### Density of states near the Fermi level, change in volume per atom, substitution energy and distance to the site's neighbours of point defects in crystals that contain tantalum from calculation

We calculated the density of states near the Fermi level, change in volume per atom, substitution energy and distance to the site's neighbours of 6 point defects in crystals that contain tantalum with PBEsol, using VASP 6.6.1, and collect the results in the table below.

\begin{tabular}{lrrrrrr}
\hline
crystal & crystal structure & defect & DOS within 0.4 eV of the Fermi level (states/eV per atom) & change in volume (\%) & substitution energy (eV) & mean distance to neighbours (Å) \\
\hline
TaSiC2 & P3m1 & Nb-doped, cell of 36 atoms & 0.41 & -0.024 & 0.110 & 2.0798 \\
HfTaNb2N4 & P3m1 & C-doped, cell of 32 atoms & 0.24 & 0.355 & 1.648 & 2.1973 \\
TaNbRu6 & P4/mmm & Pd-doped, cell of 32 atoms & 1.06 & 0.115 & -0.482 & 2.7448 \\
TiTaC2 & R-3m & V-doped, cell of 28 atoms & 0.32 & -0.743 & 1.229 & 2.1469 \\
Ta2NbN3 & P-62m & W-doped, cell of 36 atoms & 0.16 & -0.325 & 2.498 & 2.1328 \\
ZrTaC2 & R-3m & Hf-doped, cell of 28 atoms & 0.27 & 0.791 & -0.634 & 2.2737 \\
\hline
\end{tabular}

With a density of states near the Fermi level of 1.06 states/eV per atom, Pd-doped TaNbRu6 stands at the upper end of the range, while W-doped Ta2NbN3, at 0.16 states/eV per atom, marks the lower end. A higher density of states near the Fermi level is, for most of the crystals, accompanied by a lower substitution energy. This trend is not without exceptions. Nb-doped TaSiC2 has a higher density of states near the Fermi level than Hf-doped ZrTaC2 (0.41 states/eV per atom against 0.27 states/eV per atom), yet its substitution energy is higher (0.110 eV against -0.634 eV).

The defects are neutral, and their energies refer to atoms exchanged with the pure elements.